# Table: formation energy and volume per atom for crystals that contain tungsten

For 17 crystals that contain tungsten, the formation energy and volume per atom were computed with PBE in VASP. The table shows them. The mean atomic mass is not an output of the calculations but is fixed by the formula.

```
crystal,structure,formation energy (eV/atom),volume per atom (Å³),mean atomic mass (u)
NiPtW2,Pmmm,-0.0640,14.59,155
NbW,I4_1/amd,-0.0514,16.93,138
Ti2TaRu4W,P4/mmm,-0.3505,15.13,108
NiWGe,I4mm,0.1544,14.06,105
AlW3C2,P6_3/mmc,0.1104,12.61,100
Ta2W4CN5,P3m1,-0.3776,10.54,98
CrWN,P4/nmm,-0.1491,10.80,83
HfWS4,I-4,-0.5572,26.48,82
NbVW2Si4Ge4,Pmmm,-0.2104,14.64,76
HfWS5,I4mm,-0.4644,34.97,75
WMo3N4,P2/m,-0.3680,10.12,66
Al4Co2WMo,Pmm2,-0.0999,13.93,63
ZrWB4,P-6m2,-0.4907,10.13,53
W2MoO9,P4/mmm,-2.0543,14.04,51
Zn2WGeO6,R3,-1.5785,12.51,48
WMoTeO9,Amm2,-1.5824,13.93,46
WSeO6,P4mm,-1.0611,14.11,45
```

- In most cases, the crystal with the higher mean atomic mass also has the higher formation energy.
- Ta2W4CN5 and Al4Co2WMo go against this. The mean atomic mass of Ta2W4CN5 is higher (98 u against 63 u), but its formation energy is lower (-0.3776 eV/atom against -0.0999 eV/atom).
- Likewise, the mean atomic mass of NiPtW2 is higher than that of NiWGe (155 u and 105 u), yet its formation energy is lower, with -0.0640 eV/atom for NiPtW2 and 0.1544 eV/atom for NiWGe.
- Of the crystals in the table, NiWGe has the highest formation energy, 0.1544 eV/atom, and W2MoO9 the lowest formation energy, -2.0543 eV/atom.

Whether each of these crystals can actually be made is not something these calculations show. Some are known only on paper.